# Computed values for crystals of space group C2 that contain nitrogen: density, lattice parameter c and electronic permittivity

The table below lists the calculated density, lattice parameter c and electronic permittivity of 7 crystals of space group C2 that contain nitrogen, obtained with PBEsol in the unnamed plane-wave code. The mean atomic mass is not a calculated result but follows directly from the chemical formula.

\begin{tabular}{lrrrr}
\hline
crystal & mean atomic mass (u) & density (g/cm³) & c (Å) & electronic relative permittivity \\
\hline
NaLi3H8N4 & 6.7 & 1.3 & 4.8882 & 2.69 \\
Na3LiH8N4 & 8.8 & 1.4 & 5.4962 & 2.60 \\
Si3Ge3N8 & 29.6 & 4.7 & 6.5771 & 5.24 \\
Li2Nb2N3F3 & 29.9 & 4.3 & 5.6713 & 7.65 \\
Si2Ge3SnN8 & 36.1 & 5.3 & 6.6891 & 5.68 \\
SiGe3Sn2N8 & 42.5 & 5.8 & 7.0006 & 6.23 \\
Ta2Zn3CdN6 & 62.9 & 8.8 & 5.2130 & 8.94 \\
\hline
\end{tabular}

There is a general trend for the electronic permittivity to be higher where the mean atomic mass is higher. Not every crystal follows this pattern. Compare Na3LiH8N4 and NaLi3H8N4, whose mean atomic mass values are 8.8 u and 6.7 u, respectively. Although the mean atomic mass of Na3LiH8N4 is higher, its electronic permittivity (2.60) is lower than that of NaLi3H8N4 (2.69). Taken as a group, the 3 crystals that contain lithium show a mean electronic permittivity of 4.31. For the remaining crystals the mean is 6.52. At one end of the range sits Ta2Zn3CdN6, with an electronic permittivity of 8.94. At the other end is Na3LiH8N4, with 2.60.